Using PBEsol+D3(BJ) in GPAW, volume per atom, density and density of states near the Fermi level were calculated for 6 crystals that contain calcium, and the table gives the results. The column of mean atomic mass follows from the formula alone.

| crystal | structure | volume per atom (Å³) | density (g/cm³) | mean atomic mass (u) | DOS within 0.2 eV of the Fermi level (states/eV per atom) |
|---|---|---|---|---|---|
| CaHg | CsCl type | 24.493 | 8.16 | 120.3 | 0.53 |
| BaCaIN | Pmm2 | 31.455 | 4.20 | 79.6 | 0.12 |
| Ca3AuN | Pm-3m | 20.843 | 5.28 | 66.2 | 0.50 |
| CaZn5 | P6/mmm | 15.965 | 6.36 | 61.2 | 0.32 |
| CaSi2 | I4_1/amd | 19.236 | 2.77 | 32.1 | 0.25 |
| CaSi2 | R-3m | 21.219 | 2.51 | 32.1 | 0.25 |

Looking at the density of states near the Fermi level alone, the range runs from 0.12 states/eV per atom for BaCaIN to 0.53 states/eV per atom for CaHg. A tendency is clear: where the density is higher, the density of states near the Fermi level is mostly higher too. Against the trend, the density of states near the Fermi level of BaCaIN (0.12 states/eV per atom) is lower than that of CaSi2 (R-3m) (0.25 states/eV per atom), even though the density of BaCaIN is higher, 4.20 g/cm³ against 2.51 g/cm³.